For 16 point defects in crystals that contain selenium, we calculated defect formation energy, maximum shift of a host atom and outward shift of the neighbours with PET-MAD-S 1.6 as implemented in UPET 0.3.1, and the results are collected below.

| crystal | crystal structure | defect | defect formation energy (eV) | max. shift of a host atom (Å) | mean outward shift of neighbours (Å) |
|---|---|---|---|---|---|
| SrAgBiSe3 | P2_1/m | Bi vacancy, cell of 23 atoms | 3.362 | 0.36 | 0.105 |
| In2TeSe | R-3m | Se-on-In antisite, cell of 28 atoms | 1.207 | 0.17 | 0.099 |
| PbSe | rock salt | Pb-on-Se antisite, cell of 32 atoms | 4.041 | 0.01 | 0.014 |
| MgCdSeS | P3m1 | S-on-Se antisite, cell of 36 atoms | -0.266 | 0.11 | -0.084 |
| CdPb3Te2Se2 | R-3m | Te-on-Se antisite, cell of 32 atoms | 0.415 | 0.13 | 0.094 |
| CdPb3Se3S | R3m | Pb-on-S antisite, cell of 32 atoms | 3.070 | 0.15 | 0.062 |
| GeSnSe4 | – | Sn vacancy, sheet, cell of 35 atoms | 4.270 | 0.70 | -0.197 |
| Sb4Te5Se | Cm | Sb vacancy (site 3 of 4), cell of 29 atoms | 1.301 | 0.21 | -0.027 |
| Cu2GeSe3 | Cc | Se vacancy (site 3 of 3), cell of 35 atoms | 1.702 | 0.56 | 0.281 |
| GeSe2 | – | Se-on-Ge antisite, sheet, cell of 36 atoms | 1.788 | 0.37 | 0.171 |
| Cd4SeS3 | P3m1 | Se vacancy, cell of 31 atoms | 2.978 | 0.58 | -0.268 |
| Cd5Te4Se | R3m | Te vacancy (site 3 of 4), cell of 29 atoms | 2.931 | 0.91 | -0.429 |
| Hf3Se2S4 | – | Se-on-S antisite (site 2 of 4), sheet, cell of 27 atoms | 0.457 | 0.02 | 0.009 |
| Sb2TeSe2 | – | Sb vacancy (next to 6 Se), sheet, cell of 34 atoms | 0.971 | 0.17 | 0.097 |
| TiSn3Se4S4 | C2/m | Se-on-Sn antisite (next to 2 S and 4 Se), cell of 24 atoms | 2.127 | 0.03 | -0.022 |
| Zn2TeSe | P-4m2 | Te-on-Se antisite, cell of 32 atoms | 0.525 | 0.13 | 0.130 |

- Of all entries, the Se vacancy in Cu2GeSe3 has the largest outward shift of the neighbours, at 0.281 Å, and the Te vacancy in Cd5Te4Se the smallest, at -0.429 Å.
- For these crystals, the outward shift of the neighbours does not follow the defect formation energy in any consistent way.
- Taking the 5 crystals that contain cadmium on their own gives a mean outward shift of the neighbours of -0.125 Å, against 0.060 Å for the others.

A note on conventions: the defects are neutral, and atoms are exchanged with the pure elements.